This memo covers 10 crystals of space group R-3m that contain ruthenium. Their Fermi velocity and lattice parameter a come from PBEsol calculations run in Quantum ESPRESSO and are given in the table that follows.

| crystal | mean Fermi velocity (×10⁵ m/s) | a (Å) |
|---|---|---|
| NiAgRu2 | 3.1 | 2.6568 |
| AgRu | 3.7 | 2.7103 |
| NbRu | 4.3 | 2.8437 |
| Ru2N | 4.6 | 2.7197 |
| RuMoN2 | 4.9 | 3.1629 |
| RuWN2 | 5.5 | 3.1785 |
| RuRe | 5.6 | 2.7054 |
| RhRu3 | 5.7 | 2.6639 |
| RuMo | 5.8 | 2.7256 |
| IrRu3 | 6.3 | 2.6733 |

The Fermi velocity spans a range from 3.1 ×10⁵ m/s for NiAgRu2 up to 6.3 ×10⁵ m/s for IrRu3. There is no clear connection here between lattice parameter a and Fermi velocity. With almost equal lattice parameter a, 2.7103 Å for AgRu and 2.7256 Å for RuMo, the two crystals still differ clearly in Fermi velocity, at 3.7 ×10⁵ m/s and 5.8 ×10⁵ m/s.